## Crystals that contain sulfur: density, mean nearest-neighbour distance and formation energy

Calculated with PET-OMAD-S in UPET, the density, mean nearest-neighbour distance and formation energy of 9 crystals that contain sulfur are summarized in the following table.

```
crystal   structure  density (g/cm³)  mean nearest-neighbour distance (Å)  formation energy (eV/atom)
CuAgS          Pnma             6.69                               2.3151                       −0.12
Zn5Se2S3      I-4m2             4.72                               2.3582                       −0.76
Sb2PS2         C2/m             5.04                               2.4339                       −0.18
Hf3AsPS3        P-6             7.95                               2.5418                       −1.18
Hf2S       P6_3/mmc            11.41                               2.5971                       −1.12
SnS            Pnma             5.39                               2.6253                       −0.50
Sn2TeS3        R-3m             5.08                               2.6396                       −0.33
Ca5Se4S        Immm             3.70                               2.8902                       −2.08
La4Te3S       Pm-3m             6.60                               3.1248                       −1.50
```

Among the crystals listed, the largest mean nearest-neighbour distance is found for La4Te3S, at 3.1248 Å, while CuAgS has the smallest, at 2.3151 Å. With few exceptions, the formation energy is lower where the mean nearest-neighbour distance is larger. For Sn2TeS3 and Hf3AsPS3, the trend does not hold: the mean nearest-neighbour distance is 2.6396 Å for Sn2TeS3 and 2.5418 Å for Hf3AsPS3, whereas the formation energy is −0.33 eV/atom and −1.18 eV/atom, respectively, so the formation energy of Sn2TeS3 is higher.